Below are 17 films with (0001) faces that contain oxygen with their ionisation energy and electron affinity. The values come from PBEsol calculations run in GPAW.

```
crystal          crystal structure                     film  ionisation energy (eV)  electron affinity (eV)
SnO2(0001)                  P3_221                    8.3 Å                    7.40                    5.62
Al8In2O15(0001)                  –  11 Å, In at the surface                    4.60                    2.50
Ga2O3(0001)                   R-3c                    6.7 Å                    7.38                    4.24
ScInO3(0001)                   R-3                   14.3 Å                    6.30                    3.36
MgSnO3(0001)                   R-3                   14.1 Å                    6.16                    3.22
Al2O3(0001)                      –  11 Å, Al at the surface                    6.63                    1.74
Si5S2O8(0001)                    –    9 Å, S at the surface                    7.14                    4.24
CdSnO3(0001)                   R-3                   10.0 Å                    6.46                    4.76
YOF(0001)                     R-3m                    6.3 Å                    6.42                    1.62
AlCoO3(0001)                   R-3                    8.6 Å                    6.69                    5.47
Lu2O3(0001)                  P-3m1                   17.2 Å                    6.47                    2.85
CaSnO3(0001)                   R-3                    5.1 Å                    3.99                    1.18
Mg2Pt3O8(0001)                R-3m                    4.8 Å                    4.40                    2.78
Ti3Zn2O8(0001)                R-3m                    4.7 Å                    6.52                    3.92
Sc2Al8O15(0001)                  –  11 Å, Sc at the surface                    3.01                    1.03
GeO2(0001)                  P3_121                   17.1 Å                    8.33                    5.14
Sc2O3(0001)                  P-3m1                   11.1 Å                    7.03                    3.18
```

Crystals with a higher ionisation energy tend to have a larger electron affinity as well. Compare Al2O3(0001) with ScInO3(0001). With 6.63 eV against 6.30 eV, Al2O3(0001) has the higher ionisation energy. Its electron affinity, however, is smaller, at 1.74 eV against 3.36 eV. Of the crystals listed, 4 contain aluminium. Their mean ionisation energy is 5.23 eV, while the remaining crystals average 6.46 eV. GeO2(0001) has the highest ionisation energy in the table, 8.33 eV. The lowest ionisation energy belongs to Sc2Al8O15(0001), at 3.01 eV.